### Computed lattice parameter c, Young's modulus and density of crystals of space group C2/m that contain selenium

We calculated lattice parameter c, Young's modulus and density for 6 crystals of space group C2/m that contain selenium. The method was r2SCAN. The program was the unnamed code. The results are listed below.

| crystal | c (Å) | Young's modulus (GPa) | density (g/cm³) |
|---|---|---|---|
| GeSn2Te2Se2 | 7.1093 | 45 | 6.053 |
| GeSn2Se4 | 6.9134 | 49 | 5.693 |
| AlGaHgSe2 | 6.5217 | 27 | 5.420 |
| Mg6Te5Se | 7.1897 | 86 | 4.711 |
| GeSnSeS3 | 7.3913 | 77 | 4.497 |
| Mg6TeSe5 | 6.8024 | 105 | 4.308 |

The Young's modulus ranges from 27 GPa for AlGaHgSe2 to 105 GPa for Mg6TeSe5. Where the Young's modulus is higher, the density is usually lower. Compare GeSn2Te2Se2 with AlGaHgSe2. The Young's modulus of GeSn2Te2Se2, 45 GPa, is higher than the 27 GPa of AlGaHgSe2. The density of GeSn2Te2Se2, 6.053 g/cm³, is higher than the 5.420 g/cm³ of AlGaHgSe2. This goes against the tendency. The 3 crystals that contain tellurium have a mean Young's modulus of 79 GPa. The others have a mean of 51 GPa.

Whether all of these crystals can be made is not shown by these calculations. Some have never been made.